The mean nearest-neighbour distance, density, density of states near the Fermi level and formation energy given here for 10 crystals of space group P-62m are calculated values (r2SCAN, the unnamed code).

```
crystal      mean nearest-neighbour distance (Å)  density (g/cm³)  DOS within 0.2 eV of the Fermi level (states/eV per atom)  formation energy (eV/atom)
ThAlRh                                      2.80            9.759                                                       0.60                       -0.95
ThInIr                                      2.90           13.139                                                       0.64                       -0.87
ScRuGe                                      2.60            7.512                                                       0.27                       -0.86
ThIrPb                                      2.95           14.835                                                       0.23                       -0.74
Ti3Ta3SiGe2                                 2.59            9.896                                                       0.75                       -0.58
ThInNi                                      2.85           10.479                                                       0.51                       -0.53
Zr3Al3Ag2Pd                                 2.68            6.814                                                       0.45                       -0.48
Lu3Sc5S                                     2.95            5.991                                                       1.07                       -0.44
Lu3Sc5Se                                    3.02            6.177                                                       1.04                       -0.41
Lu3Sc5Te                                    3.11            6.247                                                       0.95                       -0.33
```

With some exceptions, the crystals with a higher density are those with a lower formation energy. An exception is ThIrPb: its density is higher than that of ThAlRh (14.835 g/cm³ against 9.759 g/cm³), yet its formation energy is higher (-0.74 eV/atom against -0.95 eV/atom). ThAlRh and Ti3Ta3SiGe2 have nearly the same density (9.759 g/cm³ and 9.896 g/cm³) but clearly different values of formation energy (-0.95 eV/atom and -0.58 eV/atom).